Calculated mean nearest-neighbour distance and density for a set of crystals of space group Cmcm that contain tin

For 9 crystals of space group Cmcm that contain tin, mean nearest-neighbour distance and density were calculated with PBEsol in the unnamed code and are tabulated below.

```json
[
  {"crystal": "Cu2AgSn", "mean nearest-neighbour distance (Å)": 2.678, "density (g/cm³)": 9.583},
  {"crystal": "SnPbO3", "mean nearest-neighbour distance (Å)": 2.164, "density (g/cm³)": 8.886},
  {"crystal": "ZrSn2", "mean nearest-neighbour distance (Å)": 2.957, "density (g/cm³)": 8.118},
  {"crystal": "Sn2PbSeS2", "mean nearest-neighbour distance (Å)": 2.875, "density (g/cm³)": 6.452},
  {"crystal": "CaCu2Sn2", "mean nearest-neighbour distance (Å)": 2.709, "density (g/cm³)": 6.433},
  {"crystal": "Sn", "mean nearest-neighbour distance (Å)": 2.818, "density (g/cm³)": 5.233},
  {"crystal": "CaSn", "mean nearest-neighbour distance (Å)": 3.062, "density (g/cm³)": 4.494},
  {"crystal": "KSn", "mean nearest-neighbour distance (Å)": 3.258, "density (g/cm³)": 3.295},
  {"crystal": "Na9Sn4", "mean nearest-neighbour distance (Å)": 3.120, "density (g/cm³)": 3.135}
]
```

The mean nearest-neighbour distance ranges from 2.164 Å for SnPbO3 to 3.258 Å for KSn. Crystals with a larger mean nearest-neighbour distance mostly have a lower density. An exception is ZrSn2: its mean nearest-neighbour distance is larger than that of CaCu2Sn2 (2.957 Å against 2.709 Å), yet its density is higher (8.118 g/cm³ against 6.433 g/cm³).